**Calculated values of density and bulk modulus for crystals of three elements**

The following table reports calculated density and bulk modulus for 9 crystals of three elements, obtained with EAM in LAMMPS 22 Jul 2025.

```
crystal,structure,density (g/cm³),bulk modulus (GPa)
Co10NiPd5,Pm,9.9,173.51
Fe2CoCu,I4/mmm,8.3,130.70
Fe3CoNi4,Pm,8.5,143.99
Au2PdPt,P2/m,18.2,189.66
CoNiPt2,I-4m2,16.5,228.05
FeCoPd,Pmm2,9.6,169.64
AgAuPt2,C2/m,18.5,206.63
Al2Ni3Pt3,Pmmm,12.6,170.49
Fe2Ag3Pd3,P4mm,10.5,143.49
```

The highest bulk modulus in the table belongs to CoNiPt2 (228.05 GPa) and the lowest bulk modulus to Fe2CoCu (130.70 GPa). In general, the bulk modulus increases with the density, so that a higher density mostly goes along with a higher bulk modulus. For Fe2Ag3Pd3 and FeCoPd the trend is reversed: Fe2Ag3Pd3 has the higher density of the two (10.5 g/cm³ against 9.6 g/cm³), while its bulk modulus is lower (143.49 GPa against 169.64 GPa).